The table below gives the density of states near the Fermi level and Fermi velocity of 7 crystals that contain zirconium, calculated with HSE06 in the unnamed code. These calculations start from structures that had already been relaxed with r2SCAN. The mean atomic mass is not a result of the calculations. It follows directly from the formula.

\begin{tabular}{lrrr}
\hline
crystal & mean atomic mass (u) & DOS within 0.2 eV of the Fermi level (states/eV per atom) & mean Fermi velocity (×10⁵ m/s) \\
\hline
YZrN2 (R-3m) & 52.0 & 0.21 & 9.307 \\
Zr2S (CdI2 type) & 71.5 & 0.27 & 5.105 \\
ZrAu (P4/nmm) & 144.1 & 0.43 & 5.414 \\
ZrTiIrMo (F-43m) & 106.8 & 0.61 & 4.843 \\
Zr2TiIn (P4/mmm) & 86.3 & 0.80 & 3.446 \\
Zr2TiAl (P4/mmm) & 64.3 & 0.88 & 3.761 \\
Zr2TiZn (P4/mmm) & 73.9 & 0.91 & 3.271 \\
\hline
\end{tabular}

Among these crystals, YZrN2 has the highest Fermi velocity (9.307 ×10⁵ m/s) and Zr2TiZn the lowest (3.271 ×10⁵ m/s). In most cases, a crystal whose density of states near the Fermi level is higher has a lower Fermi velocity. Compare ZrAu with Zr2S: the density of states near the Fermi level is 0.43 states/eV per atom for ZrAu and 0.27 states/eV per atom for Zr2S, so ZrAu has the higher density of states near the Fermi level. Its Fermi velocity, however, is higher, 5.414 ×10⁵ m/s against 5.105 ×10⁵ m/s. Of the crystals listed, 4 contain titanium. Their mean Fermi velocity is 3.830 ×10⁵ m/s, compared with 6.609 ×10⁵ m/s for the others.